**Calculated band gap, electron affinity and ionisation energy for films that contain cadmium**

Calculations with HSE06 in VASP 6.6.1 give the band gap, electron affinity and ionisation energy of the 9 films that contain cadmium shown in the table. These calculations start from structures relaxed with r2SCAN.

| crystal | crystal structure | film | band gap (eV) | electron affinity (eV) | ionisation energy (eV) |
|---|---|---|---|---|---|
| V2CdO6(010) | C2/m | 5.4 Å | 4.2 | 4.497 | 8.657 |
| HgCdTe2(11-20) | P3m1 | 6.9 Å | 2.1 | 3.680 | 5.773 |
| CdSe(10-10) | wurtzite | 11.4 Å | 2.0 | 4.218 | 6.250 |
| InCdSbS(11-20) | R3m | 8.8 Å | 1.8 | 3.653 | 5.482 |
| CdSiSbN(11-20) | P3m1 | 7.8 Å | 1.8 | 3.457 | 5.235 |
| CdHg2Te2Se(11-20) | P3m1 | 9.2 Å | 1.5 | 4.078 | 5.617 |
| CdGeAs2(110) | I-42d | 6.4 Å | 1.0 | 4.502 | 5.548 |
| CdSb(010) | Pbca | 12.4 Å | 1.0 | 3.757 | 4.770 |
| KCdSb(100) | P4/nmm | 19.2 Å | 0.9 | 2.659 | 3.560 |

The electron affinity is largest for CdGeAs2(110) and smallest for KCdSb(100), at 4.502 eV and 2.659 eV respectively. As a rule, though not without exception, a crystal with a larger electron affinity also has a higher ionisation energy. The trend does not hold for every pair. CdGeAs2(110) has the larger electron affinity (4.502 eV against 3.680 eV), yet its ionisation energy is lower than that of HgCdTe2(11-20) (5.548 eV against 5.773 eV). The tendency fails for CdSb(010) and InCdSbS(11-20) too. Although the electron affinity of CdSb(010), 3.757 eV, is larger than that of InCdSbS(11-20), 3.653 eV, the ionisation energy of CdSb(010), 4.770 eV, is lower than that of InCdSbS(11-20), 5.482 eV.